## Density and volume per atom for a set of crystals that contain selenium

For 9 crystals that contain selenium we calculated the density and volume per atom with PBE+D3(BJ), using VASP 6.6.1, and collected the results in the table below. The mean atomic mass in the table is not a result of the calculations. It follows directly from the formula.

| crystal | mean atomic mass (u) | density (g/cm³) | volume per atom (Å³) |
|---|---|---|---|
| Sb4Te3Se3 (Cm) | 110.7 | 6.44 | 28.54 |
| Sb2As2Te5Se (Pm) | 111.0 | 6.49 | 28.41 |
| Sb4Te5Se (P-1) | 120.4 | 6.50 | 30.78 |
| TiWSe2S2 (P-6m2) | 75.6 | 6.58 | 19.08 |
| Nb4Te3Se5 (P3m1) | 95.8 | 6.96 | 22.85 |
| ZrHf2Se6 (P-3m1) | 102.4 | 7.01 | 24.27 |
| Hf3SnSe8 (P-3m1) | 107.2 | 7.18 | 24.77 |
| Bi4Te3Se2S (Pm) | 140.9 | 7.68 | 30.47 |
| W3SnTe3Se5 (Pm) | 120.7 | 8.62 | 23.26 |

The largest volume per atom here is that of Sb4Te5Se, 30.78 Å³, and the smallest is that of TiWSe2S2, 19.08 Å³. Across the table, a larger volume per atom tends to go with a higher mean atomic mass. Compare Sb4Te3Se3 with W3SnTe3Se5. Although Sb4Te3Se3 has the larger volume per atom (28.54 Å³, against 23.26 Å³), its mean atomic mass of 110.7 u is lower than the 120.7 u of W3SnTe3Se5. If you separate the 3 crystals that contain antimony from the others, their mean volume per atom is 29.24 Å³, against 24.12 Å³ for the remainder.